## Formation energy and mean nearest-neighbour distance of crystals of space group R-3m that contain tin

Here we present formation energy and mean nearest-neighbour distance for 11 crystals of space group R-3m that contain tin, all calculated with SevenNet-l3i5 in SevenNet 0.13.0.

| crystal | formation energy (eV/atom) | mean nearest-neighbour distance (Å) |
|---|---|---|
| Sn2CO | 0.274 | 2.4363 |
| CoSn | 0.222 | 2.6581 |
| HgPt6Sn | -0.103 | 2.7473 |
| GeSnTe2 | -0.178 | 3.0728 |
| Co3Sn2S2 | -0.376 | 2.3131 |
| Sn2SeS | -0.417 | 2.9538 |
| PbSnS2 | -0.473 | 2.9503 |
| Rh3Sn2S2 | -0.503 | 2.4714 |
| NaSnS2 | -0.694 | 2.7927 |
| SnPbF4 | -2.346 | 2.5361 |
| CaSnF4 | -3.096 | 2.4106 |

In this table, the mean nearest-neighbour distance and the formation energy show no clear relation. In this set, the formation energy spans -3.096 eV/atom (CaSnF4) to 0.274 eV/atom (Sn2CO). The mean nearest-neighbour distance hardly separates Sn2CO (2.4363 Å) from CaSnF4 (2.4106 Å), whereas the formation energy does (0.274 eV/atom versus -3.096 eV/atom).